The mean nearest-neighbour distance and density of 16 crystals that contain platinum are given below. These values come from calculations with MACE-MPA-0 in MACE 0.3.16. The calculations do not produce the mean atomic mass. That value is fixed by the composition of each crystal.

<table>
<tr><th>crystal</th><th>mean nearest-neighbour distance (Å)</th><th>mean atomic mass (u)</th><th>density (g/cm³)</th></tr>
<tr><td>Co2NiPtO4 (P2/m)</td><td>1.9382</td><td>54</td><td>8.50</td></tr>
<tr><td>Co2NiPtSi8 (C2/m)</td><td>2.3298</td><td>50</td><td>5.95</td></tr>
<tr><td>Ni5PtSi4Ge2 (Pm)</td><td>2.3695</td><td>62</td><td>8.17</td></tr>
<tr><td>Al8CoNi4Pt (P2/m)</td><td>2.4338</td><td>50</td><td>6.14</td></tr>
<tr><td>PtRu3Si3Ge (Pm)</td><td>2.4456</td><td>82</td><td>9.43</td></tr>
<tr><td>Al5Ni4Pt (P4/mmm)</td><td>2.5166</td><td>56</td><td>7.50</td></tr>
<tr><td>Co5NiPt2 (Immm)</td><td>2.5833</td><td>93</td><td>12.47</td></tr>
<tr><td>CuPt (CsCl type)</td><td>2.6174</td><td>129</td><td>15.56</td></tr>
<tr><td>Mn2Fe2CoNiPt2 (C2/m)</td><td>2.6223</td><td>91</td><td>11.60</td></tr>
<tr><td>ZrPtGe2 (Pmma)</td><td>2.6809</td><td>108</td><td>10.10</td></tr>
<tr><td>Fe7Pd6Pt (P4/mmm)</td><td>2.6945</td><td>87</td><td>10.35</td></tr>
<tr><td>PtIr (Pmmn)</td><td>2.7072</td><td>194</td><td>21.55</td></tr>
<tr><td>PtRh (P4/nmm)</td><td>2.7154</td><td>149</td><td>16.62</td></tr>
<tr><td>Na7Pt4Sb (R3)</td><td>2.7761</td><td>89</td><td>5.54</td></tr>
<tr><td>MnPt3 (Cu3Au type)</td><td>2.7784</td><td>160</td><td>17.52</td></tr>
<tr><td>AgPt (NiAs type)</td><td>2.8015</td><td>151</td><td>15.30</td></tr>
</table>

Compare any two crystals in the table. In most cases, the one with the higher density also has the higher mean atomic mass. An example against the trend is Co2NiPtO4 compared with Na7Pt4Sb. With 8.50 g/cm³ against 5.54 g/cm³, Co2NiPtO4 has the higher density. Its mean atomic mass, however, is lower: 54 u against 89 u. The density of a crystal is its mean atomic mass divided by its volume per atom. For Na7Pt4Sb the mean atomic mass is the larger one. Its volume per atom, however, is 26.6 Å³, compared with 10.6 Å³ for Co2NiPtO4. This larger volume makes Na7Pt4Sb the less dense of the two.